Calculated band gaps of crystals that contain fluorine

We look at the band gaps of 17 crystals that contain fluorine. The numbers are calculated, not measured. The method is PBEsol, and the program is FLEUR. The mean atomic mass is not a calculated result. It follows directly from the formula.

| crystal | structure | mean atomic mass (u) | band gap (eV) |
|---|---|---|---|
| Rb2NaScF6 | Fm-3m | 35.29 | 7.043 |
| Ca2MgF6 | Immm | 24.27 | 6.707 |
| KSbF6 | Fm-3m | 34.36 | 5.455 |
| Ba3CdF8 | Pm-3m | 56.37 | 4.608 |
| PbF2 | P4_12_12 | 81.73 | 4.109 |
| K4HF3 | P4/mmm | 26.80 | 3.586 |
| ZnF2 | rutile | 34.46 | 3.467 |
| BaSrI2F2 | R-3m | 86.12 | 2.222 |
| Cd3Br2Cl2F2 | Fmmm | 67.33 | 2.135 |
| BaCuTeF | P4/nmm | 86.87 | 0.848 |
| VOF | R-3m | 28.65 | 0.780 |
| MgCoF4 | Cmmm | 26.54 | 0.260 |
| MgZnNF | P-6m2 | 30.67 | 0.000 |
| MgFeF4 | Cmmm | 26.02 | 0.000 |
| Li3Ag2F5 | I4/mmm | 33.16 | 0.000 |
| HfF2 | I4/mmm | 72.16 | 0.000 |
| Li2F | CdI2 type | 10.96 | 0.000 |

K4HF3 and MgCoF4 are a useful pair. They share nearly the same mean atomic mass (26.80 u and 26.54 u). Yet their band gap is clearly different (3.586 eV and 0.260 eV). The band gap does not follow the mean atomic mass in any clear way. Neither rises nor falls with the other.